### Lattice parameter a and maximum zone-centre phonon frequency without LO shift for a set of crystals with the Heusler structure

The table below lists lattice parameter a and maximum zone-centre phonon frequency without LO shift for 10 crystals with the Heusler structure, all calculated at the MACE-MPA-0 level with MACE 0.3.16.

| crystal | a (Å) | max. phonon at Γ, no LO shift (cm⁻¹) |
|---|---|---|
| ZrCu2Ag | 6.36 | 168.2 |
| HfFe2C | 5.66 | 195.6 |
| MnAlNi2 | 5.80 | 311.4 |
| RbKAu2 | 8.21 | 95.8 |
| Ti2CdHg | 6.72 | 172.5 |
| GaCoCu2 | 5.82 | 218.7 |
| CsNa2P | 7.56 | 130.8 |
| TiTaMo2 | 6.42 | 220.0 |
| Fe2CoRh | 5.89 | 233.7 |
| CuSnSb2 | 7.25 | 92.7 |

- For maximum zone-centre phonon frequency without LO shift, the range runs from 92.7 cm⁻¹ for CuSnSb2 up to 311.4 cm⁻¹ for MnAlNi2.
- Looking across the table, lattice parameter a tends to fall as maximum zone-centre phonon frequency without LO shift rises, although the trend is not strict.
- For Fe2CoRh and HfFe2C, things go the other way: Fe2CoRh leads in maximum zone-centre phonon frequency without LO shift with 233.7 cm⁻¹ against 195.6 cm⁻¹, but its lattice parameter a is larger, at 5.89 Å compared with 5.66 Å.